# Crystals of space group P3m1 that contain carbon: lattice parameter a, effective hole mass and minimum direct gap

The table lists lattice parameter a, effective hole mass and minimum direct gap for 6 crystals of space group P3m1 that contain carbon. All values were calculated at the LDA level with GPAW.

```
crystal   a (Å)  hole mass (mₑ)  minimum direct gap (eV)
GeSiC2   3.1377            0.55                    3.066
SiSnC2   3.2952            0.49                    2.146
TiSi7C8  3.0834            0.85                    1.438
TiSi3C4  3.1181            0.59                    1.059
ZrSi7C8  3.1059            0.93                    0.976
SiPbC2   3.3582            0.28                    0.528
```

- In most cases, the larger the effective hole mass, the smaller the lattice parameter a.
- ZrSi7C8 departs from the tendency relative to TiSi7C8: effective hole mass 0.93 mₑ against 0.85 mₑ, lattice parameter a 3.1059 Å against 3.0834 Å. Its lattice parameter a is thus larger although its effective hole mass is larger.
- The largest lattice parameter a in the table is that of SiPbC2 (3.3582 Å), the smallest that of TiSi7C8 (3.0834 Å).